For 13 point defects in crystals that contain oxygen, the table gives the distance to the site's neighbours and change in volume per atom as calculated with MACE-MPA-0 in MACE.

\begin{tabular}{lrrrr}
\hline
crystal & crystal structure & defect & mean distance to neighbours (Å) & change in volume (\%) \\
\hline
SrZrTeO6 & P312 & Ti-doped, cell of 54 atoms & 2.00 & -1.253 \\
CuScO2 & P6\_3/mmc & P-doped, cell of 32 atoms & 1.97 & 3.384 \\
TiMn2SnO6 & R3 & Bi-doped, cell of 40 atoms & 2.33 & 2.588 \\
Sc9Al3O2 & P-3m1 & 16.7\% Co & 3.07 & -0.637 \\
Ba2TaGaO6 & Fm-3m & La-doped, cell of 40 atoms & 2.79 & -0.847 \\
LiTaO3 & R3c & Sb-doped, cell of 70 atoms & 2.28 & 3.057 \\
PbTiO3 & I4/m & In-doped, cell of 40 atoms & 2.21 & -1.035 \\
CaSiO3 & P-1 & Ga-doped, cell of 30 atoms & 1.84 & 2.941 \\
Hf3TiO8 & P-43m & Y-doped, cell of 48 atoms & 2.15 & 1.708 \\
BaCu2O2 & I4\_1/amd & S-doped, cell of 30 atoms & 2.11 & 3.760 \\
TiSiO4 & C2 & P-doped, cell of 36 atoms & 2.25 & 2.697 \\
ZnO & zinc blende & As-doped, cell of 32 atoms & 2.09 & 2.033 \\
ZnCuO2 & P3m1 & 11.1\% Ga & 1.88 & 0.323 \\
\hline
\end{tabular}

The change in volume per atom and the distance to the site's neighbours show no clear relation in this table. Of all the crystals listed, S-doped BaCu2O2 has the largest change in volume per atom (3.760 %) and Ti-doped SrZrTeO6 the smallest (-1.253 %).